This table collects calculated values of maximum atomic spin moment and density of states near the Fermi level for 8 point defects in crystals that contain nickel. The calculations used LDA as implemented in VASP.

| crystal | crystal structure | defect | max. spin moment of an atom (μB) | DOS within 0.4 eV of the Fermi level (states/eV per atom) |
|---|---|---|---|---|
| CoNiCu | P3m1 | Cu-on-Co antisite, cell of 27 atoms | 1.45 | 1.07 |
| Fe2CoNiB4 | Pm | 6.25% Al | 0.54 | 0.56 |
| Li6FeNiN4 | I222 | Li vacancy (next to 4 N), cell of 23 atoms | 1.12 | 0.30 |
| NiPt | R-3m | Fe-doped, cell of 32 atoms | 2.62 | 1.39 |
| CoNiCu2 | P4mm | Au-doped, −3.6% biaxial strain in the (001) plane, cell of 36 atoms | 1.43 | 0.86 |
| MnCoNi3Pt3 | P-4m2 | C interstitial, cell of 33 atoms | 2.81 | 1.30 |
| Co2Ni2Pd | I4mm | Pt-doped, cell of 25 atoms | 1.68 | 1.24 |
| Fe2Co3Ni3 | P-4m2 | O interstitial, cell of 33 atoms | 2.50 | 1.11 |

Crystals with a higher density of states near the Fermi level tend to have a larger maximum atomic spin moment as well. Compare Fe2CoNiB4 with 6.25% Al with the Li vacancy in Li6FeNiN4. The density of states near the Fermi level is 0.56 states/eV per atom for Fe2CoNiB4 with 6.25% Al and 0.30 states/eV per atom for the Li vacancy in Li6FeNiN4. The maximum atomic spin moment, however, is 0.54 μB for Fe2CoNiB4 with 6.25% Al and 1.12 μB for the Li vacancy in Li6FeNiN4, so it is smaller for Fe2CoNiB4 with 6.25% Al. The maximum atomic spin moment ranges from 0.54 μB for Fe2CoNiB4 with 6.25% Al to 2.81 μB for the C interstitial in MnCoNi3Pt3.